Calculations with PET-OMat-S in UPET 0.3.1 supply the density and volume per atom of 11 crystals of space group C2/c, which the following table sets side by side. The mean atomic mass is simple arithmetic on the formula, not an output of the calculations.

| crystal | density (g/cm³) | mean atomic mass (u) | volume per atom (Å³) |
|---|---|---|---|
| Cd2P3I | 4.97 | 74 | 24.8 |
| Si6Sn5 | 5.14 | 69 | 22.4 |
| Rb3GaP2 | 2.54 | 65 | 42.4 |
| Cd2P3Cl | 4.19 | 59 | 23.3 |
| GaCuW2O8 | 7.71 | 52 | 11.3 |
| SiGe | 3.81 | 50 | 21.9 |
| ScCuW2O8 | 7.02 | 50 | 11.9 |
| FeP4 | 4.11 | 36 | 14.5 |
| Sc2Al2InN5 | 5.11 | 33 | 10.7 |
| Na3BSeS2 | 2.34 | 32 | 22.6 |
| TiVO4 | 4.29 | 27 | 10.5 |

Where the volume per atom is larger, the mean atomic mass tends to be higher too. With a volume per atom of 22.6 Å³, Na3BSeS2 outranks GaCuW2O8 at 11.3 Å³. Its mean atomic mass, however, comes out lower: 32 u for Na3BSeS2 against 52 u for GaCuW2O8. With a volume per atom of 22.4 Å³ against 22.6 Å³, Si6Sn5 and Na3BSeS2 look alike, yet their mean atomic masses differ clearly: 69 u for Si6Sn5, 32 u for Na3BSeS2.